**Results for crystals of three elements: maximum zone-centre phonon frequency without LO shift, volume per atom, minimum optical phonon frequency and formation energy**

You'll find 9 crystals of three elements listed below together with their maximum zone-centre phonon frequency without LO shift, volume per atom, minimum optical phonon frequency and formation energy, each calculated with PBEsol using the unnamed plane-wave code.

| crystal | structure | max. phonon at Γ, no LO shift (cm⁻¹) | volume per atom (Å³) | min. optical phonon at Γ (cm⁻¹) | formation energy (eV/atom) |
|---|---|---|---|---|---|
| CaGaO | P4/nmm | 384.00 | 16.1 | -151.6 | -1.815 |
| ZnGaAu | P-62m | 194.74 | 16.4 | 25.8 | -0.161 |
| CuAg2Ru | P3m1 | 238.69 | 14.5 | 57.2 | 0.289 |
| Ti4Al5Ag | P4/mmm | 309.71 | 15.8 | 64.8 | -0.362 |
| ZrHf3O8 | Pmm2 | 687.73 | 11.0 | 79.1 | -3.515 |
| TiCu4Ru | F-43m | 405.33 | 12.3 | 97.0 | -0.031 |
| V3MoSi2 | Fmm2 | 514.83 | 13.3 | 139.6 | -0.453 |
| CoRuSi4 | P4/mmm | 385.64 | 13.6 | 144.1 | -0.454 |
| NbW4Mo | C2/m | 271.76 | 15.9 | 153.0 | -0.056 |

The volume per atom ranges from 11.0 Å³ for ZrHf3O8 up to 16.4 Å³ for ZnGaAu. If you compare two crystals, the one with the larger volume per atom usually has the lower maximum zone-centre phonon frequency without LO shift. CaGaO goes against this: its volume per atom is larger than that of CuAg2Ru (16.1 Å³ against 14.5 Å³), yet its maximum zone-centre phonon frequency without LO shift is higher (384.00 cm⁻¹ against 238.69 cm⁻¹). The negative entries in the phonon table are imaginary frequencies written as negative numbers. Wherever one appears, the structure isn't stable in this form.